This table collects density, lattice parameter a and density of states near the Fermi level for 10 crystals of space group R3m that contain carbon, each calculated with LDA in SIESTA 5.4.2. Volumes from LDA tend to be slightly smaller than measured ones, which makes the densities slightly too high.

```
crystal    density (g/cm³)  a (Å)  DOS within 0.2 eV of the Fermi level (states/eV per atom)
TaNbSiC               9.55   3.12                                                       0.65
TaSiC2                8.09   3.17                                                       0.38
Ti4WC2N3              7.72   2.99                                                       0.39
TiRuCN                7.50   3.06                                                       0.70
Ti4VCN4               5.67   2.95                                                       0.44
HfSi4Ge4C             5.21   3.68                                                       0.43
Si3Sn2C3              4.92   3.19                                                       0.24
Nb2Si3C5              4.72   3.15                                                       0.25
Al4SnC2               3.95   3.22                                                       0.22
Ti2Si3C5              3.58   2.95                                                       0.34
```

TiRuCN and Al4SnC2 mark the two ends of the range in density of states near the Fermi level, with 0.70 states/eV per atom and 0.22 states/eV per atom. Crystals with a higher density of states near the Fermi level mostly have a higher density as well. The trend does not hold for Ti4VCN4 and TaSiC2. Although the density of states near the Fermi level of Ti4VCN4 is higher (0.44 states/eV per atom versus 0.38 states/eV per atom), its density is lower (5.67 g/cm³ versus 8.09 g/cm³). Likewise, Ti2Si3C5 has a higher density of states near the Fermi level than Si3Sn2C3, 0.34 states/eV per atom compared with 0.24 states/eV per atom, while its density is lower, with 3.58 g/cm³ for Ti2Si3C5 and 4.92 g/cm³ for Si3Sn2C3. The 3 crystals that contain nitrogen have a mean density of states near the Fermi level of 0.51 states/eV per atom, the others one of 0.36 states/eV per atom.